Here we look at 12 single layers. Their energy above the bulk and maximum atomic spin moment were calculated with PBE+D3(BJ), using GPAW, and are given in the table.

| crystal | energy above the bulk (J/m²) | max. spin moment of an atom (μB) |
|---|---|---|
| LaCeTe6 | 0.53 | 0.5 |
| CuH2SO5 | 0.70 | 0.6 |
| CeTe3 | 0.53 | 0.7 |
| Ti2Br3Cl3 | 0.23 | 0.7 |
| VSnSeS3 | 0.41 | 0.9 |
| ZrVAs2Cl2 | 0.45 | 1.0 |
| ZrVTe2Se2 | 0.56 | 1.4 |
| Fe2TeSe | 0.56 | 1.8 |
| VAgP2Se6 | 0.37 | 1.8 |
| Fe4Te3Se | 0.57 | 1.9 |
| CrGeTe3 | 0.44 | 2.8 |
| VMn2SbTe5 | 0.67 | 4.0 |

The largest maximum atomic spin moment we found belongs to VMn2SbTe5, at 4.0 μB. The smallest belongs to LaCeTe6, at 0.5 μB. For these crystals, the maximum atomic spin moment does not follow the energy above the bulk in any obvious way.